# Calculated band gap and electron affinity of films that contain zinc

Below are 11 films that contain zinc with their band gap and electron affinity. All values come from r2SCAN calculations run in the unnamed code.

```
crystal,crystal structure,film,band gap (eV),electron affinity (eV)
ZnCdSe2(11-20),P3m1,6.2 Å,2.36,3.73
Zn4CdTeSe4(11-20),R3m,8.2 Å,2.06,3.68
Zn6Cd2SeS7(11-20),–,"8 Å, Se at the surface",2.74,3.65
ZnGeO3(001),Pnma,10.0 Å,2.00,5.32
Li5Zn7Ag2P7(110),–,"14 Å, Ag at the surface",1.03,3.64
MgZnO2(11-20),P3m1,8.2 Å,2.64,3.19
BaSrZn2S2O2(010),Amm2,9.6 Å,2.44,2.38
Mg2Zn2SeS3(11-20),P3m1,9.9 Å,3.03,3.07
Zn2Cd2HgS5(11-20),R3m,8.0 Å,2.01,4.23
Mg2ZnCdSe4(100),I-42m,5.9 Å,1.16,5.04
Y2ZnNiO6(11-20),R-3,8.1 Å,0.70,5.84
```

- The largest band gap in the table belongs to Mg2Zn2SeS3(11-20) (3.03 eV), the smallest to Y2ZnNiO6(11-20) (0.70 eV).
- Crystals with a larger electron affinity mostly have a smaller band gap.
- ZnCdSe2(11-20) goes against this tendency. Its electron affinity is larger than that of Li5Zn7Ag2P7(110) (3.73 eV against 3.64 eV), yet its band gap is larger (2.36 eV against 1.03 eV).
- Similar electron affinities do not imply similar band gaps: Zn4CdTeSe4(11-20) and Li5Zn7Ag2P7(110) have electron affinities of 3.68 eV and 3.64 eV but band gaps of 2.06 eV and 1.03 eV.